## Comparison of maximum gap near the Fermi level and maximum shift of a host atom across point defects in crystals that contain nitrogen

Calculations with PBE in GPAW 26.7.0 were carried out for 14 point defects in crystals that contain nitrogen, and the resulting maximum gap near the Fermi level and maximum shift of a host atom are tabulated below.

```
crystal	crystal structure	defect	max. gap near the Fermi level (eV)	max. shift of a host atom (Å)
Ge3N4	I-43d	H interstitial, cell of 29 atoms	1.479	0.12
ScAl7N8	Pm	Sc-on-Al antisite (site 4 of 7), cell of 32 atoms	3.825	0.13
AlBPN	P3m1	B-on-P antisite, −1% biaxial strain in the (0001) plane, cell of 36 atoms	0.732	0.26
Sc4AlInN6	Cmmm	Al-on-Sc antisite (site 1 of 2), cell of 24 atoms	0.645	0.14
Si3N4	I-43d	N interstitial, cell of 29 atoms	1.627	0.71
AlIn3N4	P3m1	In vacancy (site 1 of 3), cell of 31 atoms	0.231	0.35
Si3Ge3N8	R-3m	Ge vacancy (4-fold site), cell of 27 atoms	2.162	0.20
AlB5N6	P31m	N vacancy (site 1 of 3), cell of 35 atoms	2.203	0.39
Al2PN	R3m	P vacancy, cell of 27 atoms	0.377	0.36
SiGeSnN4	Pm	Sn vacancy (site 1 of 2), cell of 27 atoms	0.566	0.30
Ge2SiN4	I-42d	Si vacancy, cell of 27 atoms	1.367	0.13
Ge2SnN4	Imma	N vacancy (next to 3 Ge and 1 Sn), cell of 27 atoms	0.390	0.13
AlN	I4/mmm	O interstitial, −2% biaxial strain in the (001) plane, cell of 33 atoms	4.443	0.62
Y2ScInN4	I-4m2	Y-on-Sc antisite, cell of 32 atoms	0.858	0.09
```

Of the crystals listed, the N interstitial in Si3N4 has the largest maximum shift of a host atom (0.71 Å), while the Y-on-Sc antisite in Y2ScInN4 has the smallest maximum shift of a host atom (0.09 Å). When the maximum shift of a host atom is compared with the maximum gap near the Fermi level, no consistent pattern is found for these crystals.